Using SIESTA with PBE, I calculated the maximum gap near the Fermi level and maximum atomic spin moment of 10 point defects in crystals that contain sulfur, as listed below. The structures were not relaxed in these runs, as that had already been done with r2SCAN.

<table>
<tr><th>crystal</th><th>crystal structure</th><th>defect</th><th>max. gap near the Fermi level (eV)</th><th>max. spin moment of an atom (μB)</th></tr>
<tr><td>Mg4TeS3</td><td>Pm</td><td>Br-doped, cell of 32 atoms</td><td>1.3</td><td>0.278</td></tr>
<tr><td>CrAl3Cd2S8</td><td>R-3m</td><td>S vacancy (next to 3 Al and 1 Cd), cell of 27 atoms</td><td>0.6</td><td>2.900</td></tr>
<tr><td>Rb4TeS</td><td>R-3m</td><td>Rb vacancy (4-fold site), cell of 23 atoms</td><td>1.9</td><td>0.228</td></tr>
<tr><td>Cr2S3</td><td>R-3</td><td>Br-doped, cell of 30 atoms</td><td>0.2</td><td>3.333</td></tr>
<tr><td>MgS</td><td>P6_3mc</td><td>Mg vacancy (site 3 of 4), cell of 63 atoms</td><td>2.6</td><td>0.552</td></tr>
<tr><td>HfS2</td><td>I-42d</td><td>10% Al</td><td>2.1</td><td>0.180</td></tr>
<tr><td>NaS</td><td>P6_3/mmc</td><td>S-on-Na antisite (site 2 of 2), cell of 32 atoms</td><td>0.9</td><td>0.263</td></tr>
<tr><td>CsCSN</td><td>Pnma</td><td>25% Sb</td><td>2.7</td><td>0.710</td></tr>
<tr><td>AlGaTeS2</td><td>Imm2</td><td>I-doped, cell of 30 atoms</td><td>1.5</td><td>0.180</td></tr>
<tr><td>Cd5Te4S</td><td>R3m</td><td>Cd vacancy (site 2 of 5), cell of 29 atoms</td><td>1.0</td><td>0.001</td></tr>
</table>

There was no clear trend between the maximum gap near the Fermi level and the maximum atomic spin moment in this set. In terms of maximum atomic spin moment, Br-doped Cr2S3 was at the top with 3.333 μB and the Cd vacancy in Cd5Te4S at the bottom with 0.001 μB.